Net spin moments per atom in crystals that contain oxygen

For 10 crystals that contain oxygen I computed the net spin moments per atom using PBE+D3(BJ) as implemented in GPAW. The values are collected below. Mean atomic masses follow from the formulas and are given here only for comparison.

```
crystal    structure  mean atomic mass (u)  net moment per atom (μB)
Ca2FeClO3     P4/nmm                  31.3                     0.601
NaTiWO4         P3m1                  45.5                     0.099
MnO2            Pnma                  29.0                     1.000
VAlSe2O2       P-6m2                  44.6                     0.075
VInSe2O2       P-6m2                  59.3                     0.091
CrCo3O8         R-3m                  29.7                     0.261
ZrVO4          P-3m1                  34.4                     0.167
VClO            Pmmn                  34.1                     0.667
Mn3CrO8         R-3m                  28.7                     0.917
VBiSe2O2       P-6m2                  75.0                     0.068
```

As a rule, a larger net spin moment per atom goes with a lower mean atomic mass in this table. An exception I find is VClO, whose net spin moment per atom (0.667 μB) is larger than that of CrCo3O8 (0.261 μB) while its mean atomic mass (34.1 u) is higher than that of CrCo3O8 (29.7 u). Averaged over the 3 crystals that contain selenium, the net spin moment per atom is 0.078 μB. For the rest it is 0.530 μB.